## Crystals of space group C2/m: minimum optical phonon frequency and shear modulus

Here are 10 crystals of space group C2/m together with their minimum optical phonon frequency and shear modulus. These values are calculated, not measured: the method is PET-MAD-S 1.6, and the program is UPET 0.3.1.

| crystal | min. optical phonon at Γ (cm⁻¹) | shear modulus (GPa) |
|---|---|---|
| Na6LiCuS4 | 30.35 | 15.67 |
| Ca4AsPI2 | 57.07 | 21.19 |
| Ti2MoSnS8 | 63.14 | 28.92 |
| Mg3Al4 | 113.91 | 26.94 |
| Zr4TiC5 | 161.81 | 159.26 |
| Li3Zn2Bi2 | 25.85 | 13.30 |
| WSi2GeO8 | 156.38 | 146.70 |
| NaCu3S2 | 22.11 | 17.04 |
| TaW6 | 110.65 | 116.56 |
| Li3Al2Bi2 | 14.58 | 15.81 |

Of all the crystals listed, Zr4TiC5 has the highest minimum optical phonon frequency, 161.81 cm⁻¹, while Li3Al2Bi2 has the lowest, 14.58 cm⁻¹. Comparing the columns, crystals with a higher shear modulus mostly have a higher minimum optical phonon frequency as well.

Compare NaCu3S2 and Na6LiCuS4. NaCu3S2 has the higher shear modulus, 17.04 GPa against 15.67 GPa. But its minimum optical phonon frequency, 22.11 cm⁻¹, is lower than the 30.35 cm⁻¹ of Na6LiCuS4. The mean minimum optical phonon frequency is 23.59 cm⁻¹ for the 3 crystals that contain lithium and 97.87 cm⁻¹ for those that do not.